Listed below are 12 films that contain arsenic with their density of states near the Fermi level and work function, each worked out in SIESTA 5.4.2 with PBE. Before these calculations, all structures were relaxed with PBEsol.

<table>
<tr><th>crystal</th><th>crystal structure</th><th>film</th><th>DOS within 0.2 eV of the Fermi level (states/eV per atom)</th><th>work function (eV)</th></tr>
<tr><td>AlAs(001)</td><td>rock salt</td><td>10.5 Å</td><td>0.370</td><td>4.8</td></tr>
<tr><td>GaAl3As4(11-20)</td><td>P-3m1</td><td>7.5 Å</td><td>0.268</td><td>5.2</td></tr>
<tr><td>CsZr2As2(100)</td><td>I4/mmm</td><td>6.8 Å</td><td>0.643</td><td>2.9</td></tr>
<tr><td>CuAsS(010)</td><td>Pnma</td><td>7.5 Å</td><td>0.303</td><td>5.0</td></tr>
<tr><td>BaAg2As2(100)</td><td>I4/mmm</td><td>6.7 Å</td><td>0.419</td><td>3.2</td></tr>
<tr><td>SrLaPd4As4(010)</td><td>C2/m</td><td>8.6 Å</td><td>0.430</td><td>3.6</td></tr>
<tr><td>RbFe2As2(101)</td><td>I4/mmm</td><td>3.6 Å</td><td>0.655</td><td>3.9</td></tr>
<tr><td>Ga2Pd4SbAs(100)</td><td>–</td><td>7 Å, As at the surface</td><td>0.480</td><td>4.5</td></tr>
<tr><td>WAs2(100)</td><td>C2/m</td><td>15.8 Å</td><td>0.553</td><td>4.5</td></tr>
<tr><td>LiMnAs(100)</td><td>P4/nmm</td><td>7.6 Å</td><td>0.504</td><td>3.1</td></tr>
<tr><td>NiAs2(100)</td><td>Pnnm</td><td>11.8 Å</td><td>0.326</td><td>4.6</td></tr>
<tr><td>TaNbAsP(010)</td><td>Imm2</td><td>8.5 Å</td><td>0.702</td><td>4.4</td></tr>
</table>

On the whole, crystals with a larger work function have a lower density of states near the Fermi level, though not every pair follows this. Not every crystal fits, though. WAs2(100) has a larger work function than BaAg2As2(100) (4.5 eV against 3.2 eV), yet a higher density of states near the Fermi level (0.553 states/eV per atom against 0.419 states/eV per atom). Comparing TaNbAsP(010) with LiMnAs(100) gives a further exception. Although TaNbAsP(010) has the larger work function of the two (4.4 eV versus 3.1 eV), its density of states near the Fermi level is higher: 0.702 states/eV per atom for TaNbAsP(010) and 0.504 states/eV per atom for LiMnAs(100).